# Results for crystals that contain scandium: volume per atom and density

We have now completed PET-OMat-S calculations in UPET 0.3.1 for 17 crystals that contain scandium, and the table below gives the resulting volume per atom and density for each of them.

| crystal | structure | volume per atom (Å³) | density (g/cm³) |
|---|---|---|---|
| YSc3InN5 | Cmcm | 12.5 | 5.4 |
| Sc2BiP | P6_3/mmc | 22.5 | 6.1 |
| ScFePd | Imma | 16.0 | 7.2 |
| Sc3BePS4 | P-43m | 19.9 | 2.8 |
| ScGaO3 | R-3c | 12.0 | 4.5 |
| YSc8AlN10 | Cmmm | 11.6 | 4.4 |
| ScGaPt2 | Heusler | 16.5 | 12.7 |
| ScTaO4 | Pnc2 | 12.0 | 6.7 |
| Sc2GeTe4 | Cmme | 29.5 | 5.4 |
| Sc3V3N8 | P-6 | 14.7 | 3.2 |
| ScZr2Al | Heusler | 21.1 | 5.0 |
| Sc6Al4GaInN12 | P-1 | 10.5 | 4.8 |
| ScZr3N | Cmcm | 19.3 | 5.7 |
| Sc3In4BN8 | P3m1 | 14.4 | 5.2 |
| ScMn2CuS4 | P4/mmm | 16.0 | 4.5 |
| LuScB2O6 | R-3 | 10.8 | 5.2 |
| Sc2ZnS4 | spinel | 21.0 | 3.2 |

Among these crystals, Sc2GeTe4 has the largest volume per atom, at 29.5 Å³, while Sc6Al4GaInN12 has the smallest, at 10.5 Å³. Within this set, the density does not follow the volume per atom in any recognisable way. Dividing the mean atomic mass by the volume per atom gives the density of a crystal, and if these are in u and Å³ respectively, multiplying by 1.6605 yields the value in g/cm³.